For 6 point defects in crystals that contain gallium, the table gives the maximum gap near the Fermi level and substitution energy, as calculated with r2SCAN in the unnamed code.

| crystal | crystal structure | defect | max. gap near the Fermi level (eV) | substitution energy (eV) |
|---|---|---|---|---|
| AlGaInAs3 | Cm | Pb-doped, cell of 36 atoms | 0.36 | 1.7 |
| Ga2S3 | P6_1 | Se-doped, cell of 30 atoms | 2.27 | 0.3 |
| GaInO3 | P6_3/mmc | Al-doped, cell of 40 atoms | 2.30 | −2.8 |
| GaN | zinc blende | Cd-doped, cell of 32 atoms | 1.89 | 3.9 |
| Ga2TeS2 | I4_1md | Se-doped, cell of 30 atoms | 2.44 | −0.4 |
| GaCuSe2 | P-4m2 | Zn-doped, cell of 32 atoms | 0.39 | 0.0 |

- In most cases, the crystal with the higher substitution energy has the smaller maximum gap near the Fermi level.
- Counterexample: Se-doped Ga2S3 and Zn-doped GaCuSe2. Substitution energy: 0.3 eV and 0.0 eV. Maximum gap near the Fermi level: 2.27 eV and 0.39 eV. So Se-doped Ga2S3 has the higher substitution energy and yet the larger maximum gap near the Fermi level.
- The maximum gap near the Fermi level is largest for Se-doped Ga2TeS2 (2.44 eV) and smallest for Pb-doped AlGaInAs3 (0.36 eV).

Defect energies are given for neutral defects, with atoms exchanged with the pure elements.